## Crystals that contain copper: calculated density, effective hole mass and volume per atom

Collected here are the density, effective hole mass and volume per atom of 9 crystals that contain copper. None of the values is taken from experiment, since each was obtained in an r2SCAN+SOC calculation with the unnamed code.

```
crystal,density (g/cm³),hole mass (mₑ),volume per atom (Å³)
MgCuAgSiSe4 (I-4),4.77,0.401,23.5
MgCu2SiSe4 (I-42m),4.69,0.419,21.9
InCu2BSe4 (I-4),5.74,0.284,20.6
CaCu2SiSeS3 (Cm),3.78,0.734,20.4
GaCu2BSe4 (I-4),5.63,0.359,19.3
AlCu2BSe4 (I-4),5.20,0.445,19.2
ZnCu2SiSeS3 (Cm),4.41,0.587,18.6
BeCu2SiSeS3 (Cm),4.07,0.595,17.3
VCu3O4 (I-42m),5.53,1.860,11.5
```

On the whole, the volume per atom is smaller where the effective hole mass is larger, even if not every pair of crystals follows this pattern. Not all crystals follow the trend, as MgCuAgSiSe4 and InCu2BSe4 show. The effective hole mass is larger for MgCuAgSiSe4 (0.401 mₑ versus 0.284 mₑ), but the volume per atom of MgCuAgSiSe4, 23.5 Å³, is larger than that of InCu2BSe4, 20.6 Å³.